Formation energy, minimum direct gap and volume per atom of crystals that contain scandium

This section reports calculated formation energy, minimum direct gap and volume per atom for 9 crystals that contain scandium. All values come from revPBE calculations carried out in VASP 6.6.1.

```
crystal            formation energy (eV/atom)  minimum direct gap (eV)  volume per atom (Å³)
KScHf2O6 (Amm2)                        −2.982                      3.6                14.274
YScN2 (C2/m)                           −1.620                      0.7                13.393
YSc2AlN4 (I4/mmm)                      −1.376                      0.5                11.949
ScAlN2 (C2/m)                          −1.303                      1.7                10.257
YSc2GaN4 (I4/mmm)                      −1.139                      0.6                12.272
YSc2InN4 (I4/mmm)                      −1.092                      0.7                13.009
ScGaN2 (C2/m)                          −0.763                      1.4                10.931
ScInN2 (C2/m)                          −0.614                      1.4                12.519
ScBiN2 (C2/m)                          −0.322                      0.9                14.598
```

No clear relationship between the volume per atom and the formation energy emerges from this table. Of the crystals listed, ScBiN2 has the highest formation energy, at −0.322 eV/atom, and KScHf2O6 the lowest formation energy, at −2.982 eV/atom.